Band gaps of crystals that contain potassium

Below are 8 crystals that contain potassium with their band gaps. The values come from PBE calculations run in VASP. Before these calculations, the structures had been relaxed with PBEsol. The mean atomic mass is taken from the formula of each crystal. It is not a result of the calculations.

```
crystal               band gap (eV)  mean atomic mass (u)
K2Na3I5 (I4/mmm)                3.7                    78
K5AgTe3 (P-62m)                 1.2                    76
K2HgO2 (I4/mmm)                 2.2                    62
Rb2KTi3P3Br6 (P-62m)            0.0                    62
KCrBiO3 (Imm2)                  0.0                    58
KLaHfNbO6 (F-43m)               0.0                    55
K6SeC (P-6m2)                   0.0                    41
KLaC2O6 (Pmn2_1)                3.9                    30
```

The band gap does not follow the mean atomic mass in any consistent way here.

These are calculated crystals, and the calculations do not show that all of them can be made. Some have never existed outside of paper.